Below are the maximum zone-centre phonon frequency without LO shift, bulk modulus and transverse speed of sound for 12 crystals of space group P-6, calculated with PET-OMAD-S as implemented in UPET. The mean atomic mass is included for reference and follows from the formula, not from any calculation.

```
crystal,"max. phonon at Γ, no LO shift (cm⁻¹)",mean atomic mass (u),bulk modulus (GPa),transverse speed of sound (km/s)
Ge3Sn3N8,831,49,81.04,2.967
Si3Pb3N8,893,58,113.21,2.962
Hf3Ge3N8,863,62,140.53,2.298
Hf3Si3N8,956,52,150.63,2.793
V3Ga3N8,917,34,157.15,3.073
TaNbMoP3,381,77,196.07,3.597
Pt6Si2Ge,366,144,217.30,1.667
TaWMoP3,403,92,217.92,3.298
TaReMoP3,414,93,222.59,3.153
TiTaN2,713,64,270.40,3.920
Ta5NbN6,707,90,290.12,3.641
Ta2WN3,702,98,319.73,3.337
```

The transverse speed of sound is highest for TiTaN2, at 3.920 km/s, and lowest for Pt6Si2Ge, at 1.667 km/s. On the whole, a higher bulk modulus goes along with a higher transverse speed of sound in this set. One pair that goes against the trend is Pt6Si2Ge and Ge3Sn3N8. The bulk modulus is 217.30 GPa for Pt6Si2Ge and 81.04 GPa for Ge3Sn3N8, while the transverse speed of sound is 1.667 km/s and 2.967 km/s, so the transverse speed of sound of Pt6Si2Ge is lower despite its higher bulk modulus. TaReMoP3 versus TaNbMoP3 breaks the pattern too. Although TaReMoP3 is the one with the higher bulk modulus (222.59 GPa, where TaNbMoP3 has 196.07 GPa), its transverse speed of sound is lower, with 3.153 km/s for TaReMoP3 compared with 3.597 km/s for TaNbMoP3. Splitting the table, the 3 crystals that contain germanium come to a mean transverse speed of sound of 2.311 km/s, and the others to 3.308 km/s. Pt6Si2Ge and TaWMoP3 have nearly the same bulk modulus (217.30 GPa and 217.92 GPa), yet their transverse speed of sound differs clearly, at 1.667 km/s and 3.298 km/s.